# Calculated maximum atomic spin moments of crystals of space group Pbam that contain oxygen

For this part of the work we calculated the maximum atomic spin moments of 11 crystals of space group Pbam that contain oxygen, using r2SCAN as implemented in VASP 6.6.1, and the results are collected in the table below. The structures used here were relaxed beforehand with PBE+U. The column for mean atomic mass is derived from the formulas alone and required no calculation.

```
crystal,mean atomic mass (u),max. spin moment of an atom (μB)
Co4Bi2O9,53,0.42
Mn2Ga2Sb2O9,42,3.70
Sr2Mn2O5,41,3.68
CrCd2O4,49,2.14
Al2Co2Sb2O9,37,0.00
In2Fe4O9,40,4.08
V2Al2Bi2O9,48,1.77
Mg2MnO4,24,2.94
Mn2Rh2Bi2O9,59,4.08
KMnOF3,28,3.24
V2Ga2Sb2O9,42,1.78
```

The mean maximum atomic spin moment of the 5 crystals that contain manganese is 3.53 μB. The crystals that remain have a mean maximum atomic spin moment of 1.70 μB. Within this set, the maximum atomic spin moment does not follow the mean atomic mass in any recognisable way.